All 14 crystals that contain carbon in the table were run through the unnamed plane-wave code with PBEsol to obtain their density and minimum optical phonon frequency.

\begin{tabular}{lrr}
\hline
crystal & density (g/cm³) & min. optical phonon at Γ (cm⁻¹) \\
\hline
Al2W4CN (P-3m1) & 13.22 & 30.36 \\
WMoC (P2\_12\_12) & 13.19 & 116.37 \\
Zr2TaC2N (P-3m1) & 9.43 & 134.56 \\
TiTaVC3 (Imm2) & 8.82 & 178.47 \\
Mo6C5 (C2/m) & 8.69 & 110.63 \\
ZrNbCN (P3m1) & 7.65 & 189.62 \\
NbMoSiC (P3m1) & 7.34 & 174.61 \\
ZrV2C (Cmcm) & 6.81 & 155.25 \\
V2C (Fd-3m) & 5.88 & 197.96 \\
NbAlC2 (P-6m2) & 5.63 & 236.09 \\
ZnAlC (half-Heusler) & 4.81 & 191.08 \\
TiSiC (I-4m2) & 4.22 & -179.83 \\
NbSi3C4 (P3m1) & 4.15 & 68.99 \\
Si3C (P-4m2) & 2.75 & 178.70 \\
\hline
\end{tabular}

Range of density: from 2.75 g/cm³ for Si3C up to 13.22 g/cm³ for Al2W4CN. No clear relation between density and minimum optical phonon frequency shows up in this table. Mean density: 4.62 g/cm³ for the 4 crystals that contain silicon, 8.41 g/cm³ for all others. A pair worth recording: TiSiC and NbSi3C4, nearly matched in density (4.22 g/cm³, 4.15 g/cm³) but clearly apart in minimum optical phonon frequency (−179.83 cm⁻¹, 68.99 cm⁻¹). In this table, a minus sign on a phonon frequency means that the frequency is imaginary, and with such a mode the structure cannot be stable in its present form.